Listed here are 19 crystals that contain manganese together with their density and mean nearest-neighbour distance, as calculated in SevenNet at the SevenNet-0 level. The mean atomic mass column is derived from the formula, not from the calculations. These calculations say nothing about whether every crystal listed can be made, and some of them exist only on paper.

```
crystal	mean atomic mass (u)	density (g/cm³)	mean nearest-neighbour distance (Å)
MgMnS2 (Cm)	35.8	3.340	2.59
Ca2VMnO6 (P4/mmm)	28.2	4.127	2.04
CsMnH3 (cubic perovskite)	38.2	4.649	2.21
MnCu2GeTe4 (I-42m)	95.6	5.600	2.61
MnSnO3 (R-3)	44.3	5.836	2.09
SrMnNiAs2 (I-4m2)	70.2	6.083	2.57
MnCuSe2 (R-3m)	69.1	6.280	2.63
BaNbMnAs2 (I-4m2)	87.0	6.308	2.74
LaMnO3 (cubic perovskite)	48.4	6.546	2.14
Ti4V4Mn4Fe3Co (I4mm)	52.6	7.091	2.49
MnMoB2 (I4_1md)	43.1	7.606	2.02
SrCaMn2Bi4 (P4mm)	134.2	7.681	3.09
Mn3InC (Pm-3m)	58.3	7.866	2.14
MnCoSn4 (I422)	98.1	8.411	2.77
MnInNi2 (P4_2/mmc)	71.8	8.479	2.57
MnFeNi (Cm)	56.5	8.809	2.40
MnPd2Sb (Heusler)	97.4	9.515	2.81
MnFeCo5Pt (Pmmm)	75.1	10.752	2.47
MnAu2Sn (Heusler)	141.9	12.353	2.92
```

There is a broad tendency for the mean atomic mass and the mean nearest-neighbour distance to rise together, with some exceptions. Mn3InC does not follow this pattern: its mean atomic mass is higher than that of MgMnS2 (58.3 u against 35.8 u), yet its mean nearest-neighbour distance is smaller (2.14 Å against 2.59 Å). The mean nearest-neighbour distance is largest for SrCaMn2Bi4, at 3.09 Å, and smallest for MnMoB2, at 2.02 Å.